# Maximum shift of a host atom, outward shift of the neighbours and defect formation energy of point defects in crystals that contain bromine from calculation

For this numerical experiment the maximum shift of a host atom, outward shift of the neighbours and defect formation energy of 15 point defects in crystals that contain bromine were calculated with MACE-MPA-0, using MACE, and the results are collected in the following table.

| crystal | crystal structure | defect | max. shift of a host atom (Å) | mean outward shift of neighbours (Å) | defect formation energy (eV) |
|---|---|---|---|---|---|
| SrCaPBr | P4/mmm | Ca-on-Sr antisite, cell of 32 atoms | 0.065 | -0.064 | 0.050 |
| Cu6As2P3Br3 | R3 | As vacancy (site 1 of 2), cell of 27 atoms | 2.039 | -0.469 | -0.304 |
| Na3GdBr6 | R3 | Na vacancy (site 3 of 3), cell of 29 atoms | 0.241 | 0.093 | 2.925 |
| Cs3Sb2Br9 | P-3m1 | Cs vacancy (site 2 of 2), cell of 27 atoms | 0.191 | -0.016 | 3.858 |
| K2PtBr4 | P4/mmm | Pt-on-Br antisite, +2.4% biaxial strain in the (001) plane, cell of 28 atoms | 0.103 | -0.053 | 4.397 |
| K3BrCl2 | P-3m1 | Cl-on-Br antisite, cell of 36 atoms | 0.068 | -0.063 | -0.358 |
| NaAg3Br2Cl2 | P4mm | Cl vacancy (next to 5 Ag and 1 Na), cell of 31 atoms | 1.391 | -0.551 | 2.016 |
| Mg2AsBr | R3m | Mg vacancy (3-fold site), cell of 27 atoms | 0.188 | -0.184 | 2.851 |
| RbKIBr | P4/mmm | Rb-on-K antisite, cell of 32 atoms | 0.065 | 0.054 | -0.012 |
| InBiBr6 | – | Bi vacancy, sheet, cell of 31 atoms | 0.355 | 0.113 | 4.257 |
| Li6BrClO2 | P4/mmm | Li vacancy (10-fold site), cell of 29 atoms | 0.128 | 0.125 | 2.852 |
| Na3BrCl2 | P-6m2 | Na vacancy (next to 6 Cl), cell of 23 atoms | 0.349 | 0.190 | 3.882 |
| Sc2PBr3 | P4/mmm | Br vacancy (4-fold site), cell of 23 atoms | 0.070 | 0.034 | 2.929 |
| CsKBr2 | R-3m | K vacancy, cell of 27 atoms | 0.358 | 0.334 | 2.940 |
| Ag3IBr2 | P-3m1 | I vacancy, cell of 23 atoms | 0.547 | 0.117 | 1.434 |

Comparing the maximum shift of a host atom with the defect formation energy, we find no consistent pattern in these data. Each defect is taken as neutral, and its energy is counted for atoms exchanged with the pure elements.